**The maximum shift of a host atom, defect formation energy and outward shift of the neighbours of nitrogen vacancies**

We calculated the maximum shift of a host atom, defect formation energy and outward shift of the neighbours of 17 nitrogen vacancies with MACE-MPA-0 in MACE, and the results are listed below.

| crystal | crystal structure | defect | max. shift of a host atom (Å) | defect formation energy (eV) | mean outward shift of neighbours (Å) |
|---|---|---|---|---|---|
| WMoN2 | P3m1 | N vacancy (next to 1 Mo and 3 W), cell of 35 atoms | 0.4 | 1.835 | −0.2 |
| ZrSi3Ge2N8 | Pm | N vacancy (site 7 of 8), cell of 41 atoms | 0.5 | 2.586 | −0.1 |
| ZrTiN2 | P4/mmm | N vacancy (next to 2 Ti and 4 Zr), cell of 31 atoms | 0.1 | 2.859 | 0.0 |
| BN | wurtzite | N vacancy, cell of 35 atoms | 0.1 | 6.950 | −0.1 |
| YSc4N5 | I4/m | N vacancy (next to 4 Sc and 2 Y), cell of 39 atoms | 0.2 | 2.760 | 0.1 |
| Sr2BBrN2 | R-3m | N vacancy, cell of 23 atoms | 0.2 | 3.316 | −0.1 |
| Si3GeSn2N8 | Pm | N vacancy (site 8 of 8), cell of 27 atoms | 0.1 | 4.197 | 0.0 |
| YScAlN3 | Pm | N vacancy (site 3 of 6), cell of 23 atoms | 0.2 | 2.947 | 0.1 |
| Ga3InN4 | P6_3mc | N vacancy (site 2 of 2), cell of 31 atoms | 0.3 | 2.733 | −0.1 |
| TaN | P-62m | N vacancy, cell of 35 atoms | 0.2 | 0.180 | −0.1 |
| Si3Ge2SnN8 | Pm | N vacancy (site 6 of 8), cell of 27 atoms | 0.5 | 2.625 | 0.1 |
| Si2GeN4 | Pm | N vacancy (site 2 of 8), cell of 27 atoms | 0.3 | 3.491 | −0.1 |
| Si3Ge3N8 | P-6 | N vacancy (next to 1 Ge and 2 Si), cell of 27 atoms | 0.3 | 3.663 | −0.1 |
| HfTiCN | I-4m2 | N vacancy (next to 4 Hf and 2 Ti), cell of 31 atoms | 0.1 | 3.954 | 0.1 |
| MgZnSi2N4 | P2_1 | N vacancy (site 4 of 4), cell of 31 atoms | 0.1 | 4.655 | −0.1 |
| Si5GeN8 | R-3m | N vacancy (next to 4 Si), cell of 27 atoms | 0.1 | 5.287 | 0.0 |
| In3AsPN | P3m1 | N vacancy, cell of 23 atoms | 0.6 | −0.081 | 0.0 |

If you sort the crystals by defect formation energy, the maximum shift of a host atom generally falls as you go, if not at every single step. The N vacancy in Si3Ge3N8 goes against this: its defect formation energy is higher than that of the N vacancy in ZrTiN2 (3.663 eV against 2.859 eV), yet its maximum shift of a host atom is larger (0.3 Å against 0.1 Å). The N vacancy in Ga3InN4 is a further exception. Its defect formation energy is higher than that of the N vacancy in TaN (2.733 eV against 0.180 eV), yet its maximum shift of a host atom is larger than that of the N vacancy in TaN (0.3 Å against 0.2 Å). All defects here are neutral. Their energies refer to atoms exchanged with the pure elements.